Calculated volume per atom, formation energy and density of crystals that contain indium

The volume per atom, formation energy and density reported here for 10 crystals that contain indium are calculated values. They were obtained with GPAW 26.7.0, using PBE. The mean atomic mass is given for reference and is derived from the chemical formula alone.

| crystal | mean atomic mass (u) | volume per atom (Å³) | formation energy (eV/atom) | density (g/cm³) |
|---|---|---|---|---|
| InAgAuPd (P3m1) | 132 | 21.30 | -0.12 | 10.253 |
| In2AgAuSn2 (P-6m2) | 129 | 23.99 | 0.01 | 8.905 |
| BaSrIn4Bi4 (P-3m1) | 152 | 38.21 | -0.38 | 6.606 |
| CeIn2As2 (P-3m1) | 104 | 26.65 | -0.38 | 6.475 |
| AlGa2InAs4 (Cm) | 73 | 25.14 | -0.34 | 4.796 |
| In2O3 (Pnma) | 56 | 12.73 | -1.34 | 7.243 |
| Ti4AlInN2 (P-6m2) | 45 | 13.90 | -1.11 | 5.397 |
| Al2GaInS6 (R3) | 43 | 19.14 | -0.77 | 3.739 |
| La2LuInO6 (R3) | 66 | 15.66 | -2.89 | 7.036 |
| InCuF4 (R-3m) | 42 | 12.89 | -1.84 | 5.462 |

With 0.01 eV/atom, In2AgAuSn2 has the highest formation energy of all crystals in the table, whereas the formation energy of La2LuInO6 is lowest, at -2.89 eV/atom. In general, a higher formation energy is accompanied by a higher mean atomic mass. Counter to this tendency, the mean atomic mass of Al2GaInS6 (43 u) is lower than that of La2LuInO6 (66 u), even though the formation energy of Al2GaInS6 is higher (-0.77 eV/atom vs -2.89 eV/atom). Calculations with PBE typically give slightly too large volumes and, as a consequence, slightly too low densities.